Calculated values of defect formation energy, maximum shift of a host atom, density of states near the Fermi level and outward shift of the neighbours across point defects in crystals that contain carbon

This data set lists the defect formation energy, maximum shift of a host atom, density of states near the Fermi level and outward shift of the neighbours of 10 point defects in crystals that contain carbon, all calculated with r2SCAN in VASP.

| crystal | crystal structure | defect | defect formation energy (eV) | max. shift of a host atom (Å) | DOS within 0.4 eV of the Fermi level (states/eV per atom) | mean outward shift of neighbours (Å) |
|---|---|---|---|---|---|---|
| Si6GeC5 | Pmm2 | C-on-Si antisite (site 2 of 4), cell of 48 atoms | 2.6 | 0.405 | 0.1 | -0.24 |
| NbSi2C3 | P3m1 | C-on-Si antisite (site 1 of 2), cell of 24 atoms | 4.0 | 0.416 | 0.3 | -0.21 |
| Ta3NbSiC3 | Immm | Si vacancy, cell of 31 atoms | -3.2 | 0.154 | 0.4 | -0.12 |
| Si3Ge3C2 | P3m1 | Si-on-Ge antisite (next to 1 Ge and 3 Si), cell of 32 atoms | -0.2 | 0.031 | 0.1 | -0.03 |
| Hf2InC | P6_3/mmc | Hf-on-In antisite, cell of 32 atoms | 1.7 | 0.053 | 0.4 | 0.00 |
| NbSiC2 | R3m | C vacancy (next to 3 Nb and 1 Si), cell of 27 atoms | 0.8 | 0.477 | 0.3 | 0.02 |
| ScTaC2 | Pmmn | Sc vacancy, cell of 31 atoms | 7.8 | 0.094 | 0.2 | 0.06 |
| Ti2CN | R-3m | N vacancy, cell of 31 atoms | 3.2 | 0.064 | 0.3 | 0.06 |
| Ti5CN4 | C2/m | Ti vacancy (next to 2 C and 4 N), cell of 29 atoms | 4.3 | 0.107 | 0.3 | 0.08 |
| Zr2AlC | P6_3/mmc | Zr vacancy, cell of 31 atoms | 5.8 | 0.202 | 0.5 | 0.15 |

There is no evident connection between the maximum shift of a host atom and the outward shift of the neighbours of the crystals listed here. The maximum shift of a host atom is largest for the C vacancy in NbSiC2, with 0.477 Å, and smallest for the Si-on-Ge antisite in Si3Ge3C2, with 0.031 Å. For the 3 crystals that contain niobium, the mean maximum shift of a host atom comes to 0.349 Å, against 0.137 Å for the other entries. Only neutral defects are included, and their energies are stated for atoms exchanged with the pure elements.